Calculations with PBEsol, performed in the unnamed plane-wave code, provide the Poisson's ratio and Young's modulus of the 13 crystals that contain carbon gathered in the following table. The mean atomic mass is not a result of the calculations but follows directly from the chemical formula.

```
crystal,structure,Poisson's ratio,Young's modulus (GPa),mean atomic mass (u)
SiC,C2/m,0.1939,365.8,20
Mg2Sc6C,Fm-3m,0.3080,72.2,37
SiGe4Sn3C8,Fmm2,0.2052,296.4,48
Zr3C2N,P-3m1,0.2016,440.7,52
VMoC,I-4m2,0.2596,333.3,53
Ru4Si3C,R3,0.3005,272.6,63
Ta2VC3,P-3m1,0.2290,537.8,75
NbAlWC,P6_3mc,0.2362,325.4,79
HfTaNbC3,I4mm,0.2107,527.7,81
W2MoC3,P-6m2,0.2150,678.2,83
Hf3C2N,P-3m1,0.1915,478.5,96
TaWSiC,Pmm2,0.3253,258.2,101
Hf5NbC3,P31m,0.3430,141.1,113
```

Among these crystals, W2MoC3 has the highest Young's modulus, at 678.2 GPa, while Mg2Sc6C has the lowest, at 72.2 GPa. The Poisson's ratio and the Young's modulus broadly move in opposite directions: where the Poisson's ratio is higher, the Young's modulus is usually lower. Not every pair follows this pattern. Although Ta2VC3 has a higher Poisson's ratio than SiC, 0.2290 versus 0.1939, its Young's modulus of 537.8 GPa is higher than that of SiC, which is 365.8 GPa. Calculations of this kind do not show whether all of these crystals can be made, and some of them exist only on paper.